### Calculated values of minimum direct gaps across crystals of three elements

Using SIESTA at the PBEsol level, we calculated the minimum direct gaps of 16 crystals of three elements. The results are tabulated below. These calculations start from structures that had already been relaxed with PBE+D3(BJ). The mean atomic mass column is taken from the formula rather than from the calculations.

| crystal | structure | minimum direct gap (eV) | mean atomic mass (u) |
|---|---|---|---|
| ZrHf3Se8 | C2/m | 0.278 | 104.87 |
| NbSe2Br2 | P-1 | 0.890 | 82.13 |
| Mo2Se3S | Pmn2_1 | 1.177 | 76.81 |
| MoSeS | P6_3mc | 1.603 | 68.99 |
| ZrHfS4 | P2/m | 0.811 | 66.33 |
| CdSnO2 | P4mm | 1.037 | 65.78 |
| Sn4SeS7 | P3m1 | 1.176 | 64.85 |
| LuTaCl8 | P2 | 1.847 | 63.95 |
| LaTaCl8 | P2 | 2.041 | 60.35 |
| TaInCl8 | P2 | 2.519 | 57.94 |
| Ga4SeS3 | P3m1 | 1.372 | 56.76 |
| YTaCl8 | P2 | 1.926 | 55.35 |
| ZnSnO2 | P4mm | 1.732 | 54.02 |
| ScTaCl8 | P2 | 1.990 | 50.95 |
| MgSnO2 | P4mm | 1.775 | 43.75 |
| Al4SeS3 | P3m1 | 2.256 | 35.38 |

Crystals with a larger minimum direct gap generally have a lower mean atomic mass, although the trend is not without exceptions. TaInCl8 and MgSnO2 go against this tendency. TaInCl8 has the larger minimum direct gap (2.519 eV against 1.775 eV), yet its mean atomic mass is higher (57.94 u against 43.75 u). The comparison of LaTaCl8 with ZnSnO2 also runs counter to the trend. With 2.041 eV, LaTaCl8 has the larger minimum direct gap (the value for ZnSnO2 is 1.732 eV), but its mean atomic mass of 60.35 u is higher than the 54.02 u obtained for ZnSnO2. Averaged over the 5 crystals that contain chlorine, the minimum direct gap is 2.065 eV. The remaining crystals average 1.282 eV.